Calculated gap between filled and empty levels and defect formation energy are given for 10 point defects in crystals that contain aluminium. The calculations used PBEsol and were run in GPAW.

```
crystal       crystal structure                                                    defect  gap between filled and empty levels (eV)  defect formation energy (eV)
Al2O3                      C2/m                          O interstitial, cell of 31 atoms                                      3.57                          7.18
AlInO3                      R32       O vacancy (next to 2 Al and 2 In), cell of 39 atoms                                      2.15                          3.57
AlGaTe2                       –                Al-on-Ga antisite, sheet, cell of 36 atoms                                      1.83                          0.02
AlGa2As3                   Imm2                       As-on-Ga antisite, cell of 30 atoms                                      0.42                          2.01
AlGaSbAs                   P3m1                       As-on-Sb antisite, cell of 36 atoms                                      0.36                         −0.47
Al4BiAs3                   P3m1                Al vacancy (site 3 of 4), cell of 31 atoms                                      0.00                          1.49
Al5Ga3Te4Se4                  –  Ga-on-Se antisite (site 1 of 3), sheet, cell of 32 atoms                                      0.00                          3.17
AlCuO2                 P6_3/mmc                              Al vacancy, cell of 31 atoms                                      0.00                          9.66
Al2Ga3In2As7                 Cm      As vacancy (next to 2 Ga and 2 In), cell of 27 atoms                                      0.00                          2.53
Al2SbP                    P-4m2                              Al vacancy, cell of 31 atoms                                      0.00                          2.72
```

Within this set, the gap between filled and empty levels does not follow the defect formation energy in any evident way.

Energies are for neutral defects, with the pure elements as the source and sink of exchanged atoms.